**Crystals of space group C2/m: volume per atom and density**

For 18 crystals of space group C2/m, the volume per atom and density were calculated with SevenNet-0 using SevenNet, and the results are collected below. The mean atomic mass in the table is not a calculated result. It follows directly from the formula.

```
crystal     volume per atom (Å³)  mean atomic mass (u)  density (g/cm³)
SnPb2O6                    13.61                 69.90            8.530
Co6Ru                      11.20                 64.95            9.627
Sc8P3I3                    24.18                 59.52            4.088
FeNi3                      10.88                 57.98            8.851
YTaO4                      15.64                 55.64            5.909
Zr2HfTi2N5                 11.21                 52.67            7.800
Sr4RhSbO8                  14.92                 50.22            5.591
Y4PClO4                    17.99                 48.60            4.487
ScIn2Cu3O6                 13.88                 46.77            5.596
Y4SiO8                     14.07                 39.36            4.644
Al2InN3                    10.22                 35.13            5.709
Sc6InN7                    11.63                 34.47            4.920
Al5Ga                      16.73                 34.11            3.386
Ca2LiAl3                   22.02                 28.01            2.111
Na3TiCo2O6                 10.80                 27.56            4.238
Mg2ZnO3                     9.81                 27.00            4.570
TiO2                       12.22                 26.62            3.617
Mg4SiSnO8                  10.97                 26.57            4.023
```

The density mostly rises along with the mean atomic mass. It does not hold for Sc8P3I3 and Al2InN3. Here the crystal with the higher mean atomic mass, Sc8P3I3 (59.52 u against 35.13 u), is also the one whose density is lower (4.088 g/cm³ against 5.709 g/cm³). The atoms in Sc8P3I3 are spread over more space than those in Al2InN3, with 24.18 Å³ per atom against 10.22 Å³. That is why Sc8P3I3 ends up less dense despite its heavier atoms, since density is mean atomic mass over volume per atom. On average, the density comes to 3.735 g/cm³ for the 3 crystals that contain aluminium and to 5.766 g/cm³ for the remaining ones. Looking at the density, Ca2LiAl3 is at the low end of the table with 2.111 g/cm³ and Co6Ru at the high end with 9.627 g/cm³.